Calculated maximum atomic spin moment, degree of spin polarisation near the Fermi level and density of states near the Fermi level of crystals of three elements

We calculated the maximum atomic spin moment, degree of spin polarisation near the Fermi level and density of states near the Fermi level of 8 crystals of three elements. The method was revTPSS, and the runs were done in VASP. The geometries were fixed in advance. They had been relaxed with PBE.

| crystal | structure | max. spin moment of an atom (μB) | degree of spin polarisation (%) | DOS within 0.2 eV of the Fermi level (states/eV per atom) |
|---|---|---|---|---|
| Al2CoPt | P4/mmm | 0.82 | 30.7 | 0.31 |
| TaMnP | P4/nmm | 1.76 | 7.6 | 0.46 |
| CoNiPt2 | Pmmm | 2.00 | 59.2 | 1.12 |
| Fe2CoNi | P-6m2 | 2.52 | 71.5 | 1.13 |
| ZnFe2Co | P4/mmm | 2.59 | 62.3 | 0.51 |
| CdCoO2 | P4/mmm | 2.62 | 95.2 | 0.56 |
| ZrCrN2 | P4/mmm | 2.75 | 27.4 | 0.36 |
| Mn2ZnAg | P4/mmm | 3.52 | 63.0 | 0.85 |

Now compare the degree of spin polarisation near the Fermi level with the density of states near the Fermi level. Crystals whose degree of spin polarisation near the Fermi level is higher mostly have a higher density of states near the Fermi level too. This is a tendency, not a strict rule. Not every pair follows this. For Al2CoPt, the degree of spin polarisation near the Fermi level is 30.7 %, above the 7.6 % of TaMnP. But the density of states near the Fermi level of Al2CoPt is 0.31 states/eV per atom, which is lower than the 0.46 states/eV per atom of TaMnP. The degree of spin polarisation near the Fermi level of ZnFe2Co is 62.3 %. That of Mn2ZnAg is 63.0 %, nearly the same. But their density of states near the Fermi level values, 0.51 states/eV per atom and 0.85 states/eV per atom, are clearly apart.